## Results: band gap and lattice parameter a for crystals of space group P4/nmm that contain oxygen

I ran r2SCAN+D3(BJ) calculations in VASP for 9 crystals of space group P4/nmm that contain oxygen and collected their band gap and lattice parameter a in the table below.

```
crystal    band gap (eV)   a (Å)
Ca2FeClO3           0.00  3.8248
ZnSn2O3             0.00  3.8701
BiClO               3.01  3.8826
Sr2FeClO3           0.00  3.9281
CdSnO2              1.04  4.0110
Bi2Se2O             0.97  4.0386
Bi2Te2O             0.63  4.1974
SrO                 4.18  4.4067
BaO                 3.99  4.6497
```

For ZnSn2O3 I get a lattice parameter a of 3.8701 Å and for BiClO one of 3.8826 Å, so nearly the same. Their band gaps, 0.00 eV and 3.01 eV, are clearly apart. Sorting by lattice parameter a roughly sorts by band gap too, since larger lattice parameters a tend to come with larger band gaps. I note Bi2Te2O against BiClO as an exception: the lattice parameter a is 4.1974 Å vs. 3.8826 Å, so the lattice parameter a of Bi2Te2O is larger, while its band gap, 0.63 eV, is smaller than the 3.01 eV I get for BiClO.